What you see in the table are the mean nearest-neighbour distance and density of 15 crystals that contain chromium, calculated with SevenNet-0 using SevenNet 0.13.0. Unlike the other columns, the mean atomic mass is fixed by the formula alone.

<table>
<tr><th>crystal</th><th>structure</th><th>mean nearest-neighbour distance (Å)</th><th>mean atomic mass (u)</th><th>density (g/cm³)</th></tr>
<tr><td>Ta3NbCr2N6</td><td>P3</td><td>1.9982</td><td>69</td><td>10.4</td></tr>
<tr><td>CrMoO6</td><td>P4/mmm</td><td>1.8710</td><td>30</td><td>3.8</td></tr>
<tr><td>K2CrAgF6</td><td>Fm-3m</td><td>2.2245</td><td>35</td><td>3.5</td></tr>
<tr><td>CrNi4</td><td>I4/m</td><td>2.4839</td><td>57</td><td>8.8</td></tr>
<tr><td>Rb2CrAgF6</td><td>Fm-3m</td><td>2.2415</td><td>44</td><td>4.3</td></tr>
<tr><td>CrMoCN</td><td>R3m</td><td>2.0611</td><td>43</td><td>7.4</td></tr>
<tr><td>CrAs</td><td>Pnma</td><td>2.4888</td><td>63</td><td>6.6</td></tr>
<tr><td>CaCrO4</td><td>I4_1/amd</td><td>1.7919</td><td>26</td><td>3.0</td></tr>
<tr><td>LaYCr2O6</td><td>P4/mmm</td><td>2.0966</td><td>43</td><td>6.0</td></tr>
<tr><td>NaCrTeS4</td><td>P2/m</td><td>2.5066</td><td>47</td><td>3.3</td></tr>
<tr><td>YCrO4</td><td>I4_1/a</td><td>1.8418</td><td>34</td><td>4.7</td></tr>
<tr><td>Sr2CrSnO6</td><td>Fm-3m</td><td>2.1355</td><td>44</td><td>5.7</td></tr>
<tr><td>CrRh3</td><td>Cu3Au type</td><td>2.6937</td><td>90</td><td>10.8</td></tr>
<tr><td>Cr2CuS4</td><td>I4_1/amd</td><td>2.3034</td><td>42</td><td>4.1</td></tr>
<tr><td>CrGaF5</td><td>Immm</td><td>1.9153</td><td>31</td><td>3.8</td></tr>
</table>

If you scan the mean nearest-neighbour distance column, the top value belongs to CrRh3 with 2.6937 Å and the bottom value to CaCrO4 with 1.7919 Å. In general, a higher mean atomic mass comes with a larger mean nearest-neighbour distance in this table, with some exceptions. Not every pair fits. For Ta3NbCr2N6 the mean atomic mass is 69 u and for Cr2CuS4 it is 42 u, so Ta3NbCr2N6 is ahead there. Its mean nearest-neighbour distance, however, is smaller: 1.9982 Å for Ta3NbCr2N6, 2.3034 Å for Cr2CuS4.

These results say nothing about whether every crystal here can be made. Some are known only on paper.